The table lists the volume per atom and minimum optical phonon frequency of 14 crystals of space group P3m1. All values were calculated with r2SCAN in GPAW 26.7.0.

| crystal | volume per atom (Å³) | min. optical phonon at Γ (cm⁻¹) |
|---|---|---|
| CdHg2Se3 | 29.448 | 16.92 |
| Pb4TeSeS2 | 37.170 | 21.45 |
| Zn3HgTe4 | 30.064 | 23.38 |
| CdHgTeSe | 32.168 | 24.83 |
| AlIn2SbAs2 | 28.642 | 35.81 |
| Zn3BeTe4 | 26.858 | 38.06 |
| Zn2TeS | 23.735 | 53.19 |
| ScAlAs2 | 25.690 | 56.20 |
| MgSiAs2 | 24.062 | 56.39 |
| Al2AsP | 21.741 | 67.03 |
| MgSiP2 | 21.384 | 85.88 |
| Si2GeC | 15.323 | 116.70 |
| GaBP2 | 15.996 | 124.49 |
| WSiC2 | 11.650 | 159.20 |

WSiC2 has the highest minimum optical phonon frequency in the table, at 159.20 cm⁻¹. CdHg2Se3 has the lowest, at 16.92 cm⁻¹. Crystals with a larger volume per atom mostly have a lower minimum optical phonon frequency. The tendency has exceptions.

CdHgTeSe and CdHg2Se3 do not fit the tendency. The volume per atom is 32.168 Å³ for CdHgTeSe and 29.448 Å³ for CdHg2Se3. The minimum optical phonon frequency is 24.83 cm⁻¹ for CdHgTeSe and 16.92 cm⁻¹ for CdHg2Se3, so the minimum optical phonon frequency of CdHgTeSe is higher. Split the table into the 4 crystals that contain silicon and the rest. The mean minimum optical phonon frequency is 104.54 cm⁻¹ for the first group and 46.14 cm⁻¹ for the second.